# Crystals that contain lithium: minimum direct gap, formation energy, effective electron mass and effective hole mass

The minimum direct gap, formation energy, effective electron mass and effective hole mass in the following table were computed in VASP with LAK, for 6 crystals that contain lithium.

| crystal | minimum direct gap (eV) | formation energy (eV/atom) | electron mass (mₑ) | hole mass (mₑ) |
|---|---|---|---|---|
| LiAlSe2 (R3m) | 1.501 | -1.09 | 0.2 | 0.804 |
| Li3SbS4 (I-43m) | 2.711 | -0.89 | 1.4 | 0.850 |
| LiBrO3 (R3m) | 4.248 | -0.69 | 0.8 | 1.000 |
| Li2WSnO6 (R3) | 3.532 | -2.30 | 0.9 | 2.601 |
| Li5PS4Cl2 (Amm2) | 3.535 | -1.47 | 1.2 | 1.599 |
| LiTaCu2Se4 (P-42m) | 2.119 | -0.82 | 1.0 | 0.887 |

There is a general tendency for the effective hole mass and the minimum direct gap to rise together, though not in every case. This does not hold for Li2WSnO6 and LiBrO3. Although Li2WSnO6 has a larger effective hole mass, 2.601 mₑ against 1.000 mₑ, its minimum direct gap of 3.532 eV is smaller than the 4.248 eV of LiBrO3. The effective hole mass ranges from 0.804 mₑ for LiAlSe2 to 2.601 mₑ for Li2WSnO6.